A look at lattice parameter c, lattice parameter b and volume per atom in crystals of space group P2 that contain carbon

Calculations with PBE, run in VASP, supplied the lattice parameter c, lattice parameter b and volume per atom of the 6 crystals of space group P2 that contain carbon collected in the table below.

| crystal | c (Å) | b (Å) | volume per atom (Å³) |
|---|---|---|---|
| Ta2SiGe2PbC2 | 5.3315 | 5.8057 | 19.33 |
| TaSi2Ge2PbC2 | 5.7317 | 5.4406 | 18.55 |
| GePbCO6 | 5.1969 | 5.6641 | 14.37 |
| TiSiCO6 | 5.1215 | 5.5703 | 13.61 |
| SiSnCO6 | 5.0722 | 5.5118 | 13.36 |
| SiGeCO6 | 4.8731 | 5.3834 | 12.50 |

There is a general trend linking the two properties. Crystals whose lattice parameter b is larger mostly have a volume per atom that is larger too. The trend does not always hold. TiSiCO6 has a larger lattice parameter b than TaSi2Ge2PbC2 (5.5703 Å against 5.4406 Å), yet its volume per atom is smaller: 13.61 Å³ compared with 18.55 Å³. Averaged over the 3 crystals that contain lead, the lattice parameter b comes to 5.6368 Å. The remaining crystals average 5.4885 Å. Whether all of these crystals can be produced is a question such calculations leave open. Some of them are, for now, purely hypothetical.